For each of 7 crystals of space group R3c that contain selenium, the density and band gap were calculated with PBEsol, using GPAW 26.7.0, and are entered in the table.

<table>
<tr><th>crystal</th><th>density (g/cm³)</th><th>band gap (eV)</th></tr>
<tr><td>CdGeSe3</td><td>6.0</td><td>0.00</td></tr>
<tr><td>ZnGeSe3</td><td>5.9</td><td>0.00</td></tr>
<tr><td>AlGaSe3</td><td>5.3</td><td>0.19</td></tr>
<tr><td>Cu3AsSe3</td><td>6.4</td><td>0.23</td></tr>
<tr><td>Ag3AsSe3</td><td>6.8</td><td>0.40</td></tr>
<tr><td>AlBiSe3</td><td>6.4</td><td>0.95</td></tr>
<tr><td>CaGeSe3</td><td>4.1</td><td>0.96</td></tr>
</table>

The highest density in the table is that of Ag3AsSe3 (6.8 g/cm³), the lowest that of CaGeSe3 (4.1 g/cm³). Plotted against the band gap, the density would show no clear pattern for these entries. Split by whether they contain germanium: 3 crystals do, with a mean density of 5.3 g/cm³, and the rest average 6.2 g/cm³.

As a rule, PBEsol underestimates band gaps relative to measurement.